# Calculated formation energy, band gap and volume per atom for crystals that contain oxygen

Using CP2K 2026.2 with PBE+D3(BJ), formation energy, band gap and volume per atom were calculated for 11 crystals that contain oxygen. The table gives the results. Unlike the other columns, the mean atomic mass needs no calculation, only the formula.

| crystal | structure | mean atomic mass (u) | formation energy (eV/atom) | band gap (eV) | volume per atom (Å³) |
|---|---|---|---|---|---|
| LaLuO3 | P3m1 | 72 | -3.45 | 4.1 | 14.627 |
| AlHO2 | Pnnm | 15 | -2.34 | 6.1 | 6.967 |
| ZnSiO3 | Cm | 28 | -1.99 | 1.0 | 10.143 |
| AlH3O3 | P2_12_12_1 | 11 | -1.79 | 5.9 | 6.674 |
| CaSn2PbO6 | Pmm2 | 58 | -1.73 | 1.1 | 13.921 |
| MgZn2CdO4 | Cm | 41 | -1.59 | 0.7 | 13.279 |
| CaCuSnO4 | I4mm | 41 | -1.54 | 0.0 | 12.147 |
| Li7InO4 | Pmmm | 19 | -1.50 | 0.0 | 10.977 |
| GeO2 | P6_422 | 35 | -1.42 | 3.0 | 16.627 |
| K2SnPbO3 | C2 | 65 | -1.37 | 1.1 | 21.343 |
| MgCd4O5 | R3m | 55 | -1.29 | 0.0 | 15.814 |

- Crystals with a larger volume per atom mostly have a higher mean atomic mass as well, though not in every case.
- Compare GeO2 with CaSn2PbO6. The volume per atom of GeO2 is 16.627 Å³, that of CaSn2PbO6 13.921 Å³, and yet the mean atomic mass of GeO2 (35 u) is lower than that of CaSn2PbO6 (58 u).
- Of all entries, K2SnPbO3 has the largest volume per atom (21.343 Å³) and AlH3O3 the smallest (6.674 Å³).
- The 3 crystals that contain tin have a mean volume per atom of 15.804 Å³. The others average 11.889 Å³.